**The density and mean nearest-neighbour distance of crystals of space group P4/mmm**

The table summarizes PBEsol+D3(BJ) results from VASP for the density and mean nearest-neighbour distance of 8 crystals of space group P4/mmm.

```
crystal     density (g/cm³)  mean nearest-neighbour distance (Å)
CuAu                   15.8                                 2.64
LuInN2                 10.4                                 2.33
LaBi2ClO4               8.1                                 2.40
ZnCdO2                  7.7                                 2.24
LaInN2                  7.6                                 2.45
LaAl2SbO6               6.6                                 2.01
RbZn4As3                5.8                                 2.61
CsNaPb2Br6              4.5                                 3.12
```

Of all entries, CuAu shows the highest density, 15.8 g/cm³, and CsNaPb2Br6 the lowest, 4.5 g/cm³. The density does not follow the mean nearest-neighbour distance in any clear way across this set. Compare CuAu (mean nearest-neighbour distance 2.64 Å, density 15.8 g/cm³) with RbZn4As3 (mean nearest-neighbour distance 2.61 Å, density 5.8 g/cm³): nearly equal in mean nearest-neighbour distance, yet clearly apart in density.